We calculate the band gaps of 9 crystals that contain niobium. We use HSE03 and run the calculations in VASP. The table below shows the results. PBE provides the relaxed structures. The calculations here start from them. The column of mean atomic mass needs no calculation. The formula determines it.

| crystal | band gap (eV) | mean atomic mass (u) |
|---|---|---|
| NbCuO3 (R-3) | 2.2 | 41 |
| KNbO3 (cubic perovskite) | 2.5 | 36 |
| KNbO3 (R3m) | 3.5 | 36 |
| NaLiNb2S6 (R3) | 1.3 | 41 |
| NaLiNb2Se6 (R3) | 0.9 | 69 |
| TaNb2VO10 (P1) | 2.7 | 41 |
| Nb7WCN5 (Amm2) | 0.0 | 65 |
| TaNbSe5 (Cmcm) | 0.0 | 96 |
| NbVO5 (Cm) | 2.9 | 32 |

The table shows a trend. The band gap is usually smaller in crystals whose mean atomic mass is higher. An exception is KNbO3 (R3m) against NbVO5: KNbO3 (R3m) has the higher mean atomic mass of the two (36 u against 32 u), yet its band gap of 3.5 eV is larger than that of NbVO5 (2.9 eV).